## Young's modulus and formation energy calculated for crystals of space group P3m1 that contain lead

Calculated values of Young's modulus and formation energy are given below for 15 crystals of space group P3m1 that contain lead. All were obtained with PET-OMat-S using UPET 0.3.1.

| crystal | Young's modulus (GPa) | formation energy (eV/atom) |
|---|---|---|
| Ge3Pb | 59 | 0.188 |
| Si4Ge5Pb2C | 28 | 0.388 |
| Si2Pb | 71 | 0.269 |
| Si3Ge4Pb | 75 | 0.150 |
| SiGe7Pb4 | 51 | 0.238 |
| Pb3TeSeS | 55 | −0.497 |
| MgSnPbS3 | 74 | −0.751 |
| Si2SnPb5 | 27 | 0.328 |
| V3Mn3SnPb | 135 | 0.130 |
| Sn2PbTe2Se | 35 | −0.381 |
| VPbAsN | 28 | −0.148 |
| Ge2Pb3C | 45 | 0.773 |
| Ge13Pb3 | 64 | 0.151 |
| TiCo6Si3Pb3 | 104 | 0.063 |
| VSnPbC | 74 | 0.726 |

Among the crystals listed, Ge2Pb3C has the highest formation energy, at 0.773 eV/atom, and MgSnPbS3 the lowest, at −0.751 eV/atom. No clear relation between the Young's modulus and the formation energy is apparent in this table.

Averaged over the 3 crystals that contain carbon, the formation energy is 0.629 eV/atom. For the other crystals the average is −0.022 eV/atom. A close match in the Young's modulus is found between Si3Ge4Pb and MgSnPbS3 (75 GPa and 74 GPa). Their formation energies, 0.150 eV/atom and −0.751 eV/atom, are clearly apart.